**Calculated minimum direct gap, ionisation energy and electron affinity for films with (10-10) faces**

The table lists minimum direct gap, ionisation energy and electron affinity for 8 films with (10-10) faces, all calculated with PBEsol in ABINIT 10.8.3.

```
crystal,crystal structure,film,minimum direct gap (eV),ionisation energy (eV),electron affinity (eV)
BP(10-10),wurtzite,5.5 Å,1.600,5.43,4.59
GaP(10-10),wurtzite,13.3 Å,1.397,5.21,3.97
Li3N(10-10),P6/mmm,9.4 Å,1.142,2.85,1.94
AlSb(10-10),wurtzite,11.3 Å,1.024,4.88,3.91
LiAuF6(10-10),R-3,5.8 Å,0.696,8.27,7.58
TiSiC2(10-10),P6_3mc,11.2 Å,0.573,4.93,4.39
Si(10-10),P6_3/mmc,"16.6 Å, H-capped",0.499,4.43,3.93
Li3P(10-10),P6_3/mmc,14.6 Å,0.424,3.87,3.57
```

In most pairs of crystals, the one with the larger electron affinity also had the higher ionisation energy. TiSiC2(10-10) and GaP(10-10) did not fit the tendency. TiSiC2(10-10) had the larger electron affinity, 4.39 eV against 3.97 eV, and still the lower ionisation energy, 4.93 eV against 5.21 eV. In electron affinity, the table spanned 1.94 eV (Li3N(10-10)) to 7.58 eV (LiAuF6(10-10)).